Calculated values of formation energy and mean nearest-neighbour distance: crystals that contain aluminium

The table lists the formation energy and mean nearest-neighbour distance of 10 crystals that contain aluminium, calculated with PET-MAD-S 1.6 in UPET. No calculation is needed for the mean atomic mass, which is determined by the formula.

\begin{tabular}{lrrr}
\hline
crystal & mean atomic mass (u) & formation energy (eV/atom) & mean nearest-neighbour distance (Å) \\
\hline
Al2In2Bi3P (Pmm2) & 117.7 & -0.11 & 2.6325 \\
AlGa2Au3Te6 (Cm) & 126.9 & -0.23 & 2.6421 \\
Zr3Al (Cu3Au type) & 75.2 & -0.33 & 3.1076 \\
AlGaIn4As6 (C222) & 83.8 & -0.41 & 2.5567 \\
AlCuIr (C2/m) & 94.2 & -0.44 & 2.5193 \\
Al5Rh (I4/mcm) & 39.6 & -0.48 & 2.5555 \\
AlGaInAs2P (Cc) & 65.4 & -0.49 & 2.4383 \\
Sr4AlIn3Sn4 (P3m1) & 99.7 & -0.60 & 3.0380 \\
AlCl3 (Cmcm) & 33.3 & -1.63 & 2.3322 \\
AlIn2F9 (P-3m1) & 35.6 & -3.15 & 1.9117 \\
\hline
\end{tabular}

In terms of mean nearest-neighbour distance, Zr3Al comes top with 3.1076 Å and AlIn2F9 bottom with 1.9117 Å. The mean nearest-neighbour distance and the mean atomic mass tend to go up and down together across the table. Al2In2Bi3P does not follow this pattern: its mean atomic mass is higher than that of Zr3Al (117.7 u against 75.2 u), yet its mean nearest-neighbour distance is smaller (2.6325 Å against 3.1076 Å).